# Worked example: substitution energy and gap between filled and empty levels of point defects in crystals that contain zirconium

Consider the following 8 point defects in crystals that contain zirconium. Their substitution energy and gap between filled and empty levels were calculated using VASP at the r2SCAN level, and the results are given in the table.

```
crystal      crystal structure                             defect  substitution energy (eV)  gap between filled and empty levels (eV)
Zr3Hf2S10                    –  Se-doped, sheet, cell of 30 atoms                      0.38                                      1.53
BaSrZrGeO6               F-43m         La-doped, cell of 40 atoms                      0.94                                      0.00
ZrSn3S8                   R-3m          P-doped, cell of 24 atoms                      2.08                                      0.40
ZrTiO4                    C2/m          V-doped, cell of 36 atoms                      2.26                                      1.31
Zr2Sn2Se3S5                 Cm          P-doped, cell of 24 atoms                      2.58                                      0.00
ZrHf3O8                   Amm2         Nb-doped, cell of 24 atoms                      3.62                                      0.39
Cs2ZrI6                  Fm-3m         Sb-doped, cell of 36 atoms                      4.39                                      0.18
Zr3Si3N8                    R3          C-doped, cell of 28 atoms                      4.49                                      0.72
```

No crystal in the table exceeds the substitution energy of C-doped Zr3Si3N8, which is 4.49 eV, and none falls below that of Se-doped Zr3Hf2S10, which is 0.38 eV. No clear tendency links the gaps between filled and empty levels to the substitution energies of these crystals. Splitting the table, the mean substitution energy is 1.68 eV for the 3 crystals that contain sulfur and 3.14 eV for the remaining ones.